### Calculated ionisation energy, minimum direct gap and electron affinity: films with (110) faces

12 films with (110) faces, ionisation energy, minimum direct gap and electron affinity. All values calculated with HSE06@PBE in GPAW. Before these calculations, all structures had been relaxed with PBE.

```
crystal        crystal structure                    film  ionisation energy (eV)  minimum direct gap (eV)  electron affinity (eV)
MgSnAs2(110)               I-42d                   4.3 Å                     5.8                      1.9                     4.0
CsTlICl(110)                P4mm                  14.1 Å                     5.5                      3.7                     1.8
SiO2(110)                      –  12 Å, O at the surface                     9.5                      5.6                     3.9
ZnS(110)             zinc blende                   3.8 Å                     7.0                      3.9                     3.1
AlP(110)             zinc blende                   7.8 Å                     6.2                      2.6                     4.1
Ga5Sb3P2(110)                  –  11 Å, P at the surface                     5.0                      0.6                     4.4
Ga2O3(110)                  C2/m                  12.0 Å                     8.2                      3.5                     4.7
BP(110)              zinc blende                  20.9 Å                     5.9                      2.3                     4.7
AgGaS2(110)                I-42d                   4.1 Å                     7.1                      3.7                     3.6
SnS2(110)                  Fd-3m                  10.5 Å                     6.6                      1.7                     4.9
Ta2O5(110)                  Cmmm                  14.9 Å                     7.7                      4.7                     3.5
ZnBeO2(110)                I-42d                   9.1 Å                     7.8                      4.5                     3.4
```

The table shows a tendency toward a higher ionisation energy in crystals with a larger minimum direct gap. CsTlICl(110) and SnS2(110) depart from this. The minimum direct gap of CsTlICl(110) is larger (3.7 eV against 1.7 eV), but its ionisation energy is lower (5.5 eV against 6.6 eV). The largest minimum direct gap belongs to SiO2(110), at 5.6 eV. The smallest belongs to Ga5Sb3P2(110), at 0.6 eV.